Calculated minimum direct gap and ionisation energy for films with (11-20) faces

This table holds calculated minimum direct gap and ionisation energy for 11 films with (11-20) faces. The method is rSCAN, and the program is VASP. Structure relaxation was done separately, with PBEsol.

| crystal | crystal structure | film | minimum direct gap (eV) | ionisation energy (eV) |
|---|---|---|---|---|
| BiSb(11-20) | R3m | 11.1 Å | 0.27 | 4.5 |
| In2CS(11-20) | P3m1 | 5.7 Å | 0.41 | 4.9 |
| Sc3C2F(11-20) | P-3m1 | 9.9 Å | 0.74 | 3.5 |
| NaLi5P2(11-20) | P3m1 | 10.8 Å | 1.50 | 3.6 |
| Al2AsP(11-20) | R3m | 9.9 Å | 1.52 | 5.8 |
| ScAlN2(11-20) | R-3m | 9.1 Å | 1.65 | 4.0 |
| ZnHgSeS(11-20) | P3m1 | 6.1 Å | 1.87 | 6.1 |
| Ga3In2P5(11-20) | R3m | 7.9 Å | 1.94 | 5.6 |
| CaPbS2(11-20) | R-3m | 8.1 Å | 2.21 | 4.6 |
| Al2PN(11-20) | R3m | 3.5 Å | 3.17 | 6.2 |
| LiAlO2(11-20) | R-3m | 8.4 Å | 4.13 | 6.2 |

Same minimum direct gap within a small margin, 1.50 eV for NaLi5P2(11-20) and 1.52 eV for Al2AsP(11-20), but a clear gap in ionisation energy: 3.6 eV and 5.8 eV. Crystals with a larger minimum direct gap mostly have a higher ionisation energy too. ScAlN2(11-20) and In2CS(11-20) go against this. ScAlN2(11-20) has the larger minimum direct gap, 1.65 eV to 0.41 eV, while its ionisation energy of 4.0 eV is lower than the 4.9 eV of In2CS(11-20).